## Properties of films that contain zinc: surface energy and mean nearest-neighbour distance

The following entries cover 10 films that contain zinc. Their surface energy and mean nearest-neighbour distance are calculated values, obtained with MACE-MPA-0+D3(BJ) in MACE.

| crystal | crystal structure | film | surface energy (J/m²) | mean nearest-neighbour distance (Å) |
|---|---|---|---|---|
| ZnCdTe2(010) | Cm | 11.1 Å | 0.355 | 2.68 |
| MgZnSe2(11-20) | P3m1 | 8.2 Å | 0.538 | 2.45 |
| MgZnPI(11-20) | P3m1 | 6.4 Å | 0.500 | 2.40 |
| ZnHgSeS(11-20) | R3m | 6.1 Å | 0.466 | 2.39 |
| ZnSe(11-20) | R3m | 4.0 Å | 0.461 | 2.39 |
| ZnS(110) | zinc blende | 3.9 Å | 0.583 | 2.26 |
| InGaZnO4(11-20) | R3m | 8.2 Å | 1.311 | 1.97 |
| ZnCdO2(11-20) | P3m1 | 3.4 Å | 0.793 | 1.96 |
| MgZn5O6(10-10) | P31m | 4.9 Å | 1.269 | 1.92 |
| ZnO(10-10) | wurtzite | 5.6 Å | 1.121 | 1.90 |

No crystal in the table exceeds the surface energy of InGaZnO4(11-20), which is 1.311 J/m², and none falls below that of ZnCdTe2(010), which is 0.355 J/m². As a rule, though not without exceptions, the crystals whose surface energy is higher have the smaller mean nearest-neighbour distance. Compared with ZnSe(11-20), MgZnSe2(11-20) has the higher surface energy (0.538 J/m² against 0.461 J/m²) and yet the larger mean nearest-neighbour distance (2.45 Å against 2.39 Å). Among the entries, 4 crystals contain oxygen. Their mean surface energy is 1.123 J/m², while that of the others is 0.484 J/m².